# Table of formation energy, mean nearest-neighbour distance and minimum direct gap for crystals of space group I-42m

The table lists formation energy, mean nearest-neighbour distance and minimum direct gap for 10 crystals of space group I-42m. All values were calculated with PBE in the unnamed plane-wave code.

```
crystal     formation energy (eV/atom)  mean nearest-neighbour distance (Å)  minimum direct gap (eV)
Na3VO4                           −2.15                                1.955                     4.00
LaLuAl2O6                        −3.21                                2.007                     3.88
LuYAl2O6                         −3.21                                1.972                     3.85
Zr2HfSnO8                        −2.92                                2.049                     3.72
Hf3TiO8                          −3.31                                1.984                     3.54
Zr2GeSnO8                        −2.45                                1.964                     2.44
SrTi2PbO6                        −2.71                                2.122                     1.96
Zr3HfS8                          −1.35                                2.519                     1.15
ZrHf2SnSe8                       −0.88                                2.649                     0.74
Zr3HfSe8                         −1.08                                2.656                     0.74
```

For ZrHf2SnSe8, the formation energy is −0.88 eV/atom. No other crystal in the table reaches this value. At the other end, Hf3TiO8 has the lowest formation energy, −3.31 eV/atom. Sorting by formation energy gives a rough picture of the minimum direct gap. Crystals with a higher formation energy mostly have a smaller minimum direct gap. Compare Na3VO4 with Hf3TiO8. The formation energy is −2.15 eV/atom for Na3VO4 and −3.31 eV/atom for Hf3TiO8, so it is higher for Na3VO4. The minimum direct gap is 4.00 eV for Na3VO4 and 3.54 eV for Hf3TiO8, which is larger for Na3VO4. The mean formation energy is −2.85 eV/atom for the 7 crystals that contain oxygen and −1.10 eV/atom for all others.